**Elastic constant C12, mean nearest-neighbour distance, longitudinal speed of sound and Young's modulus of crystals of four elements**

This table lists the elastic constant C12, mean nearest-neighbour distance, longitudinal speed of sound and Young's modulus of 11 crystals of four elements. The values were calculated with PET-MAD-S 1.6 in UPET. These results do not prove that the crystals can be made. Some of the crystals exist only on paper.

<table>
<tr><th>crystal</th><th>structure</th><th>C12 (GPa)</th><th>mean nearest-neighbour distance (Å)</th><th>longitudinal speed of sound (km/s)</th><th>Young's modulus (GPa)</th></tr>
<tr><td>HfTiNbN3</td><td>I4mm</td><td>223.5</td><td>2.1453</td><td>6.6</td><td>324.2</td></tr>
<tr><td>CaTiMoO6</td><td>P312</td><td>128.5</td><td>1.9670</td><td>6.6</td><td>130.2</td></tr>
<tr><td>ScInBiN3</td><td>I4mm</td><td>77.0</td><td>2.2750</td><td>5.1</td><td>176.0</td></tr>
<tr><td>YMgScOs</td><td>F-43m</td><td>58.9</td><td>2.9804</td><td>4.3</td><td>84.9</td></tr>
<tr><td>GaCuSeS</td><td>P-4</td><td>57.9</td><td>2.3331</td><td>4.7</td><td>81.7</td></tr>
<tr><td>CaZrAg2Pb2</td><td>P-62m</td><td>46.7</td><td>2.9384</td><td>3.4</td><td>66.1</td></tr>
<tr><td>BaRh2AsP</td><td>I4mm</td><td>44.8</td><td>2.5757</td><td>4.2</td><td>101.0</td></tr>
<tr><td>Ca3Ag3BiP2</td><td>P-6</td><td>39.1</td><td>2.8287</td><td>4.2</td><td>86.7</td></tr>
<tr><td>Zn2Cd2Te3Se</td><td>R3m</td><td>30.0</td><td>2.6265</td><td>3.5</td><td>47.6</td></tr>
<tr><td>LiZnPSe4</td><td>I-4</td><td>12.4</td><td>2.2996</td><td>3.5</td><td>39.3</td></tr>
<tr><td>Cs2GeSnCl6</td><td>P4/mmm</td><td>12.2</td><td>2.8934</td><td>3.5</td><td>32.8</td></tr>
</table>

Among these crystals, the elastic constant C12 is highest for HfTiNbN3, with 223.5 GPa. It is lowest for Cs2GeSnCl6, with 12.2 GPa. When the Young's modulus is higher, the elastic constant C12 is usually higher too. One exception can be seen when BaRh2AsP is compared with YMgScOs. BaRh2AsP has the higher Young's modulus, 101.0 GPa against 84.9 GPa. But its elastic constant C12 is lower, 44.8 GPa against 58.9 GPa.